The table lists formation energy, volume per atom and density for 14 crystals that contain magnesium. I calculated every value with SevenNet-0+D3(BJ), running SevenNet. These results don't settle which of the crystals can be made. A few of them exist only on paper.

<table>
<tr><th>crystal</th><th>structure</th><th>formation energy (eV/atom)</th><th>volume per atom (Å³)</th><th>density (g/cm³)</th></tr>
<tr><td>MgHg3Te4</td><td>Pm</td><td>−0.2682</td><td>34.693</td><td>6.8</td></tr>
<tr><td>MgHgTe2</td><td>R3m</td><td>−0.4493</td><td>34.033</td><td>5.9</td></tr>
<tr><td>MgZnGe2O6</td><td>R3</td><td>−1.9695</td><td>10.005</td><td>5.5</td></tr>
<tr><td>MgZrO3</td><td>R3c</td><td>−3.1580</td><td>11.672</td><td>4.7</td></tr>
<tr><td>MgSnO2</td><td>Imma</td><td>−1.8310</td><td>16.494</td><td>4.4</td></tr>
<tr><td>MgZnO2</td><td>P3m1</td><td>−2.1126</td><td>12.027</td><td>4.2</td></tr>
<tr><td>Mg2Zr3TiO10</td><td>Cm</td><td>−3.1678</td><td>13.134</td><td>4.2</td></tr>
<tr><td>MgSiO3</td><td>R3c</td><td>−2.7507</td><td>8.386</td><td>4.0</td></tr>
<tr><td>MgAl2O4</td><td>Imma</td><td>−3.0585</td><td>9.379</td><td>3.6</td></tr>
<tr><td>NaMgHBr2</td><td>P2/m</td><td>−1.2441</td><td>20.226</td><td>3.4</td></tr>
<tr><td>CaMgCd2Cl8</td><td>P2/m</td><td>−1.7772</td><td>24.938</td><td>3.2</td></tr>
<tr><td>MgSiN2</td><td>P3m1</td><td>−1.0283</td><td>10.892</td><td>3.1</td></tr>
<tr><td>Mg6SiGe2</td><td>Immm</td><td>−0.2286</td><td>20.885</td><td>2.8</td></tr>
<tr><td>MgO</td><td>wurtzite</td><td>−2.7258</td><td>11.894</td><td>2.8</td></tr>
</table>

Mg6SiGe2 has the highest formation energy in the table, at −0.2286 eV/atom, and Mg2Zr3TiO10 the lowest, at −3.1678 eV/atom. There is a tendency for a larger volume per atom to come with a higher formation energy. Mg2Zr3TiO10 doesn't follow this. Its volume per atom is larger than that of MgZnGe2O6 (13.134 Å³ against 10.005 Å³), yet its formation energy, −3.1678 eV/atom, is lower than the −1.9695 eV/atom of MgZnGe2O6. Likewise, MgSnO2 has a larger volume per atom than MgSiN2, 16.494 Å³ against 10.892 Å³, but a lower formation energy, −1.8310 eV/atom against −1.0283 eV/atom. Averaged over the 8 crystals that contain oxygen, the formation energy comes to −2.5967 eV/atom. For the rest it is −0.8326 eV/atom.